Calculated formation energy and volume per atom of crystals of space group P2/m

For each of 12 crystals of space group P2/m, the table records the formation energy and volume per atom as calculated with PBEsol in VASP.

```
crystal      formation energy (eV/atom)  volume per atom (Å³)
Ag2Au2Pt                         −0.044                16.297
TaW3                             −0.078                16.089
TaPt2WTe8                        −0.132                25.740
GeSnTe2                          −0.174                28.388
OsAsP                            −0.377                15.739
Al3Cu3AgPt5                      −0.612                13.805
TaNb7C8                          −0.648                10.998
NaLiO4                           −0.866                10.777
TiCrN2                           −1.267                 8.887
YSc8GaN10                        −1.836                11.373
Zr2HfTiN4                        −1.940                11.106
HfNbW2O8                         −2.442                11.608
```

On the whole, the volume per atom is larger where the formation energy is higher. One exception is NaLiO4: its formation energy of −0.866 eV/atom is higher than the −2.442 eV/atom of HfNbW2O8, but its volume per atom, 10.777 Å³, is smaller than that of HfNbW2O8, 11.608 Å³. A further exception is found in Ag2Au2Pt and GeSnTe2. Although the formation energy of Ag2Au2Pt is higher, at −0.044 eV/atom compared with −0.174 eV/atom, its volume per atom (16.297 Å³) is smaller than that of GeSnTe2 (28.388 Å³). The formation energy ranges from −2.442 eV/atom for HfNbW2O8 to −0.044 eV/atom for Ag2Au2Pt.